Listed here are 14 crystals of space group Cmc2_1 together with their minimum direct gap, Debye temperature, refractive index and minimum optical phonon frequency. All values were obtained from PBEsol calculations carried out in VASP.

```
crystal    minimum direct gap (eV)  elastic Debye temperature (K)  long-wavelength refractive index  min. optical phonon at Γ (cm⁻¹)
AlB2N3                       4.761                         1347.3                               2.2                            314.9
Si2N2O                       4.942                          830.7                               1.8                            175.4
Si2SnC3                      2.446                          781.8                               2.9                            140.9
Al3PN2                       2.483                          726.8                               2.6                            166.0
Li2SiO3                      5.464                          687.7                               1.6                            202.4
Si2P2O                       1.485                          479.1                               2.8                             95.2
Al3As2P                      1.903                          412.3                               3.0                             74.1
Li2SnO3                      2.082                          369.4                               1.9                             97.4
Si2As2O                      1.206                          341.9                               3.0                             68.6
Li2S3                        1.827                          334.0                               2.4                             62.8
Cu2SiO3                      1.500                          290.8                               2.2                             64.8
Mg2CdSeS2                    2.282                          252.4                               2.2                             50.2
RbKS3                        1.393                          212.2                               2.1                             52.4
Cs2S3                        1.389                          138.7                               2.0                             30.9
```

There is a general tendency for the minimum optical phonon frequency to be higher when the Debye temperature is higher. The tendency does not hold for Si2SnC3 and Li2SiO3: Si2SnC3 has the higher Debye temperature of the two, 781.8 K against 687.7 K, but its minimum optical phonon frequency, 140.9 cm⁻¹, is lower than that of Li2SiO3, 202.4 cm⁻¹.

A mean Debye temperature of 968.3 K is found for the 3 crystals that contain nitrogen, against 390.9 K for all others in the table. Along Si2N2O 830.7 K, Si2P2O 479.1 K, Si2As2O 341.9 K, where a single element is exchanged for the one below it in the periodic table, every step brings a decrease in Debye temperature.